In the table that follows, 10 crystals that contain scandium are listed together with their band gap, volume per atom and density, as calculated with r2SCAN in VASP.

```
crystal,band gap (eV),volume per atom (Å³),density (g/cm³)
Sc2Ga2InN5 (Immm),1.66,11.0,6.25
LuScAlN3 (Imm2),0.82,11.2,7.14
Sc6TaNbO14 (C2),3.53,11.7,4.95
ScSbO4 (Cmmm),2.25,11.9,5.36
KScNb2O6 (P4/mmm),0.00,12.6,4.83
ScBiO3 (R3c),3.55,13.8,7.26
ScHgF4 (R-3m),0.00,14.1,6.30
ScBAs2 (P3m1),0.00,18.3,4.67
ScInAu2 (Heusler),0.00,19.2,11.99
Sc2AlGaS6 (Cm),0.98,20.3,3.10
```

At one end of the range lies ScInAu2, with a density of 11.99 g/cm³, and at the other end lies Sc2AlGaS6, with a density of 3.10 g/cm³. When the entries are compared, no systematic connection is found between the volume per atom and the density. For any crystal, the density equals the mean atomic mass divided by the volume per atom, where a mass in u and a volume in Å³ yield g/cm³ after multiplication by 1.6605.